I calculated the volume per atom and density of 12 crystals that contain manganese with LDA in VASP. The results are in the table. For completeness: the mean atomic mass is derived from the formula alone.

| crystal | structure | mean atomic mass (u) | volume per atom (Å³) | density (g/cm³) |
|---|---|---|---|---|
| MnZnTe2 | P-4m2 | 93.88 | 27.88 | 5.591 |
| MnFeNiPt | Pmmm | 91.14 | 11.77 | 12.860 |
| Mn9Fe2Pt | P4/mmm | 66.77 | 10.42 | 10.644 |
| MnNi | R-3m | 56.82 | 10.01 | 9.424 |
| MnFeNi | P3m1 | 56.49 | 9.91 | 9.465 |
| Mn3Co | Cmmm | 55.94 | 10.18 | 9.122 |
| Mn3ZnN | Pm-3m | 48.84 | 10.07 | 8.053 |
| Mn3FeSi4 | R3 | 41.62 | 10.77 | 6.420 |
| MnSi | P2_13 | 41.51 | 10.90 | 6.323 |
| CaMnO3 | cubic perovskite | 28.60 | 9.98 | 4.760 |
| TiMnO4 | Cmmm | 27.80 | 9.50 | 4.859 |
| Sc2MnAlO6 | P4/mmm | 26.78 | 9.35 | 4.756 |

As a tendency, a higher mean atomic mass goes with a larger volume per atom. Compare MnNi with MnSi: mean atomic mass 56.82 u against 41.51 u, volume per atom 10.01 Å³ against 10.90 Å³. The mean atomic mass of MnNi is higher, and still its volume per atom is smaller. MnZnTe2 has the largest volume per atom in the table (27.88 Å³). The smallest volume per atom belongs to Sc2MnAlO6 (9.35 Å³).

Densities from LDA are usually slightly too high, because its volumes are usually slightly smaller than measured.